# Results of a calculation of density, formation energy, volume per atom and density of states near the Fermi level for crystals of space group I4_1md

We calculated the density, formation energy, volume per atom and density of states near the Fermi level of 6 crystals of space group I4_1md with PBE as implemented in the unnamed code, and the table that follows reports the values obtained.

| crystal | density (g/cm³) | formation energy (eV/atom) | volume per atom (Å³) | DOS within 0.2 eV of the Fermi level (states/eV per atom) |
|---|---|---|---|---|
| LuAuSeS | 8.71 | -1.0120 | 23.0 | 0.21 |
| LaInAs | 6.44 | -0.7439 | 28.2 | 0.40 |
| LaInSb | 6.57 | -0.6012 | 31.6 | 0.44 |
| LaInBi | 7.69 | -0.4827 | 33.3 | 0.54 |
| LaInPb | 7.82 | -0.3462 | 32.6 | 0.63 |
| LaNiSi | 6.09 | -0.7257 | 20.5 | 0.77 |

Within the table, LaInBi has the largest volume per atom, at 33.3 Å³, while LaNiSi has the smallest, at 20.5 Å³. Crystals with a larger volume per atom tend to have a higher formation energy as well, although the trend is not strict. Not all crystals follow the trend, as LuAuSeS and LaNiSi show. The volume per atom is larger for LuAuSeS (23.0 Å³ versus 20.5 Å³), but the formation energy of LuAuSeS, -1.0120 eV/atom, is lower than that of LaNiSi, -0.7257 eV/atom. The volume per atom increases steadily along LaInAs 28.2 Å³, LaInSb 31.6 Å³, LaInBi 33.3 Å³, a series in which one element descends through its group while the rest of the formula is kept.